The table below lists the minimum direct gaps of 9 crystals of space group R32, calculated with PBE in GPAW. The relaxation of the structures was carried out with PBEsol, before the calculations reported here. The column with the mean atomic mass needs no calculation, since the formula fixes it.

```
crystal    mean atomic mass (u)  minimum direct gap (eV)
CaZrCo2O6                    35                     0.41
SnPbBi2O6                    84                     0.82
Na2TaNO6                     34                     1.69
GaInO3                       47                     1.87
AlIn3O6                      47                     1.90
Sc2ZrPbO6                    48                     2.37
BaZrAl2O6                    38                     3.15
LuAlO3                       50                     4.43
LaLuAl2O6                    46                     5.03
```

- No clear tendency links the minimum direct gap to the mean atomic mass in this table.
- At the top of the range in minimum direct gap sits LaLuAl2O6 with 5.03 eV, and at the bottom CaZrCo2O6 with 0.41 eV.
- If we take only the 4 crystals that contain aluminium, the mean minimum direct gap is 3.63 eV, compared with 1.43 eV for the remaining ones.